## Computed work function, band gap and mean nearest-neighbour distance of selected films that contain selenium

The calculations used r2SCAN as implemented in VASP. They were carried out for 9 films that contain selenium. The table gives the resulting work function, band gap and mean nearest-neighbour distance.

```
crystal,crystal structure,film,work function (eV),band gap (eV),mean nearest-neighbour distance (Å)
Mo3Se2O4(111),–,"8 Å, Se at the surface",5.099,0.0,2.210
Ni3Se4(001),C2/m,15.8 Å,5.401,0.0,2.347
NiSe(10-10),NiAs type,6.3 Å,5.145,0.0,2.426
PdSe(11-20),NiAs type,3.8 Å,4.795,0.0,2.482
TlAuSe2(100),I-4m2,5.5 Å,5.036,0.0,2.614
InAgSe2(11-20),R-3m,9.9 Å,4.884,0.0,2.659
Rb2Pd3Se4(010),Fddd,11.3 Å,4.222,0.0,2.668
In2TeSe(11-20),R-3m,8.5 Å,4.355,0.0,2.869
SnSe(110),rock salt,14.7 Å,4.197,0.0,2.878
```

- The mean nearest-neighbour distance ranges from 2.210 Å for Mo3Se2O4(111) to 2.878 Å for SnSe(110).
- Crystals with a larger mean nearest-neighbour distance mostly have a smaller work function.
- An exception appears with Ni3Se4(001) and Mo3Se2O4(111). With 2.347 Å, Ni3Se4(001) has the larger mean nearest-neighbour distance, while Mo3Se2O4(111) has 2.210 Å. The work function of Ni3Se4(001), 5.401 eV, is larger than the 5.099 eV of Mo3Se2O4(111).